I calculated the minimum direct gap, ionisation energy and electron affinity of 15 films with (001) faces with PBE, running ABINIT, and set out the values in the table below.

```
crystal,crystal structure,film,minimum direct gap (eV),ionisation energy (eV),electron affinity (eV)
KF(001),rock salt,8.1 Å,5.12,5.983,0.86
Rb2KF3(001),–,"8 Å, Rb at the surface",4.79,5.424,0.74
KBr(001),rock salt,10.1 Å,4.26,5.873,1.61
YTaO4(001),P2_1/c,3.8 Å,3.99,6.132,2.14
KI(001),rock salt,10.8 Å,3.91,5.706,1.79
MgO(001),rock salt,4.3 Å,3.33,5.295,1.96
RbH(001),rock salt,9.0 Å,3.05,3.492,0.79
AgBr(001),rock salt,14.6 Å,2.14,5.431,4.63
BaS(001),rock salt,12.9 Å,2.12,4.203,2.08
TaNO(001),P2_1/c,7.7 Å,1.99,6.882,4.93
MgCdS2(001),–,"10 Å, Cd at the surface",1.93,4.797,4.44
MgZnS2(001),–,"10 Å, Zn at the surface",1.62,5.661,5.28
Si(001),diamond,"13.7 Å, H-capped",1.04,4.929,3.89
Si2SnO6(001),–,"8 Å, Sn at the surface",0.23,4.686,4.46
Sc2AlN3(001),I4/mmm,13.1 Å,0.17,3.097,2.93
```

By and large, minimum direct gap and electron affinity run against each other in this table. I note an exception in TaNO(001) and Sc2AlN3(001). Although TaNO(001) has a larger minimum direct gap (1.99 eV) than Sc2AlN3(001) (0.17 eV), its electron affinity of 4.93 eV is larger than the 2.93 eV found for Sc2AlN3(001).